Calculations with PET-OMAD-S in UPET provided the Poisson's ratio and transverse speed of sound of 11 crystals of space group P2_1, which are listed in the table below. These calculations leave open whether every crystal listed can be made, and several exist only on paper.

```
crystal    Poisson's ratio  transverse speed of sound (km/s)
WMoO6                 0.21                              2.83
ZnH4SN2               0.25                              2.55
ZnH4SeN2              0.26                              2.18
Mg2SiGeN4             0.26                              4.90
Pd2TeSe2S             0.27                              1.83
GeSn                  0.27                              1.95
WMoGe2                0.28                              3.04
GaRu2P                0.29                              3.07
Cd2SiGeN4             0.30                              3.49
IrMoGe2               0.32                              2.46
Cu3PS4                0.37                              2.30
```

Of all entries, Mg2SiGeN4 shows the highest transverse speed of sound and Pd2TeSe2S the lowest, with values of 4.90 km/s and 1.83 km/s. Knowing the transverse speed of sound of a crystal in this table gives no clear indication of its Poisson's ratio. Averaged over the 4 crystals that contain nitrogen, the transverse speed of sound is 3.28 km/s. For the remaining crystals the mean is 2.50 km/s.